**Results for crystals of three elements: elastic constant C11 and Young's modulus**

You'll find 18 crystals of three elements listed below together with their elastic constant C11 and Young's modulus, each calculated with SevenNet-0+D3(BJ) using SevenNet.

<table>
<tr><th>crystal</th><th>C11 (GPa)</th><th>Young's modulus (GPa)</th></tr>
<tr><td>Al2SeS (R3m)</td><td>69.29</td><td>33</td></tr>
<tr><td>SiGe5N8 (F-43m)</td><td>378.36</td><td>356</td></tr>
<tr><td>Bi3SbS6 (R3m)</td><td>68.99</td><td>39</td></tr>
<tr><td>ZrHfSe4 (I-4m2)</td><td>141.32</td><td>59</td></tr>
<tr><td>Sc4Zr3O12 (R-3)</td><td>313.31</td><td>203</td></tr>
<tr><td>MgZnF4 (P-42_1m)</td><td>125.19</td><td>106</td></tr>
<tr><td>Hf3Se2S4 (P-3m1)</td><td>121.81</td><td>62</td></tr>
<tr><td>ZrHfO4 (I-4m2)</td><td>327.14</td><td>120</td></tr>
<tr><td>CsNaF2 (R-3m)</td><td>47.60</td><td>39</td></tr>
<tr><td>CdAl2O4 (spinel)</td><td>217.20</td><td>149</td></tr>
<tr><td>Hg4TeSe3 (P3m1)</td><td>49.69</td><td>11</td></tr>
<tr><td>YAlO3 (cubic perovskite)</td><td>369.08</td><td>291</td></tr>
<tr><td>GaInSe2 (R3m)</td><td>69.57</td><td>36</td></tr>
<tr><td>LiNbO3 (R3c)</td><td>171.39</td><td>130</td></tr>
<tr><td>Th2SeN2 (I4/mmm)</td><td>176.38</td><td>73</td></tr>
<tr><td>LiBS2 (I-42d)</td><td>120.78</td><td>57</td></tr>
<tr><td>Ga5In2N7 (I-4m2)</td><td>284.60</td><td>188</td></tr>
<tr><td>NbCuO3 (R-3c)</td><td>319.61</td><td>143</td></tr>
</table>

Broadly, the higher the Young's modulus, the higher the elastic constant C11, though the rule is not strict. CdAl2O4 has a higher Young's modulus than ZrHfO4 (149 GPa against 120 GPa), but its elastic constant C11, 217.20 GPa, is lower than that of ZrHfO4, 327.14 GPa. Comparing CsNaF2 with Al2SeS turns up another exception. The Young's modulus of CsNaF2 is higher at 39 GPa, against 33 GPa for Al2SeS, whereas its elastic constant C11 is lower, at 47.60 GPa against 69.29 GPa. The elastic constant C11 ranges from 47.60 GPa for CsNaF2 up to 378.36 GPa for SiGe5N8. The mean elastic constant C11 is 286.29 GPa for the 6 crystals that contain oxygen and 137.80 GPa for all the others.